Here are 8 crystals of space group P4mm with their density and volume per atom, all calculated with PBE in the unnamed code.

| crystal | density (g/cm³) | volume per atom (Å³) |
|---|---|---|
| Sn2PbO3 | 6.799 | 20.1 |
| Ti2C5 | 2.907 | 12.7 |
| KNaBe3 | 1.547 | 19.1 |
| Ga3InSe2 | 4.500 | 29.6 |
| Bi2Se3 | 7.390 | 29.4 |
| BeH2 | 0.898 | 6.8 |
| YbBi | 10.076 | 31.5 |
| S | 1.959 | 27.2 |

The density is highest for YbBi, at 10.076 g/cm³, and lowest for BeH2, at 0.898 g/cm³. On the whole, the volume per atom rises with the density: where the density is higher, the volume per atom tends to be larger too. Compare Sn2PbO3 with Ga3InSe2. The density is 6.799 g/cm³ for Sn2PbO3 and 4.500 g/cm³ for Ga3InSe2. The volume per atom is 20.1 Å³ and 29.6 Å³. So Sn2PbO3 has the higher density and yet the smaller volume per atom. I use density equals mean atomic mass over volume per atom, with the mass in u, the volume in Å³ and a factor of 1.6605 to reach g/cm³.